This section reports the band gap, mean nearest-neighbour distance and density of 10 crystals that contain oxygen. The values were calculated with CP2K, using optB88-vdW. The column of mean atomic mass is given for reference and follows from the formula alone.

```
crystal   structure  band gap (eV)  mean atomic mass (u)  mean nearest-neighbour distance (Å)  density (g/cm³)
TiO2         P6_222          3.336                  26.6                                 1.82              2.2
SiGeO4         Cmmm          2.603                  27.5                                 1.82              5.1
Nb2O5          Pmmn          2.194                  38.0                                 1.87              4.4
Hf3SiO8        Immm          2.782                  57.6                                 1.92              8.5
MgSnO3          R3m          0.000                  38.2                                 2.06              4.6
WMoBr4O4         Pm          0.674                  66.3                                 2.06              4.4
PbTiO3     P6_3/mmc          1.947                  60.6                                 2.10              7.7
Y2O3            R3m          3.089                  45.2                                 2.21              4.9
CaSnO2         P4mm          1.507                  47.7                                 2.25              4.3
SnO          P4/nmm          0.686                  67.4                                 2.28              5.7
```

When the crystals are compared in pairs, the one with the higher mean atomic mass usually also has the larger mean nearest-neighbour distance. This does not hold for WMoBr4O4 compared with CaSnO2. With a higher mean atomic mass, 66.3 u versus 47.7 u, WMoBr4O4 nonetheless has a smaller mean nearest-neighbour distance, 2.06 Å versus 2.25 Å. For Hf3SiO8 and Y2O3, the tendency is not followed either. Hf3SiO8 is found to have the higher mean atomic mass of the two (57.6 u and 45.2 u, respectively), whereas the mean nearest-neighbour distance calculated for Hf3SiO8 (1.92 Å) is smaller than that calculated for Y2O3 (2.21 Å).